The outward shift of the neighbours, maximum shift of a host atom and defect formation energy given here for 9 platinum vacancies in crystals that contain platinum come from PET-OMat-S calculations in UPET 0.3.1.

| crystal | crystal structure | defect | mean outward shift of neighbours (Å) | max. shift of a host atom (Å) | defect formation energy (eV) |
|---|---|---|---|---|---|
| Cu2Pt | I4/mmm | Pt vacancy, cell of 26 atoms | −0.070 | 0.26 | 1.5 |
| PtBi2 | Pa-3 | Pt vacancy, cell of 23 atoms | −0.056 | 0.15 | 0.8 |
| MnPtSb | half-Heusler | Pt vacancy, cell of 23 atoms | −0.119 | 0.13 | 2.0 |
| Fe12PdPt3 | I4/mmm | Pt vacancy (site 1 of 2), cell of 31 atoms | −0.069 | 0.09 | 2.6 |
| PtSn2 | fluorite | Pt vacancy, cell of 23 atoms | −0.077 | 0.08 | 0.5 |
| PtMo3 | Pm-3n | Pt vacancy, cell of 31 atoms | −0.054 | 0.05 | 3.5 |
| FePt | R-3m | Pt vacancy, cell of 31 atoms | −0.046 | 0.05 | 1.7 |
| MnPt3 | Cu3Au type | Pt vacancy, cell of 31 atoms | −0.047 | 0.05 | 1.2 |
| PtP2 | Pa-3 | Pt vacancy, cell of 23 atoms | −0.031 | 0.04 | 5.8 |

The Pt vacancy in Cu2Pt has the largest maximum shift of a host atom in the table (0.26 Å), the Pt vacancy in PtP2 the smallest maximum shift of a host atom (0.04 Å). Crystals with a larger outward shift of the neighbours mostly have a smaller maximum shift of a host atom. The Pt vacancy in PtBi2 is an exception: its outward shift of the neighbours is larger than that of the Pt vacancy in PtSn2 (−0.056 Å against −0.077 Å), yet its maximum shift of a host atom is larger (0.15 Å against 0.08 Å). The Pt vacancy in Cu2Pt and the Pt vacancy in Fe12PdPt3 have nearly the same outward shift of the neighbours (−0.070 Å and −0.069 Å) but clearly different maximum shift of a host atom (0.26 Å and 0.09 Å). The defects are neutral, and their energies refer to atoms exchanged with the pure elements.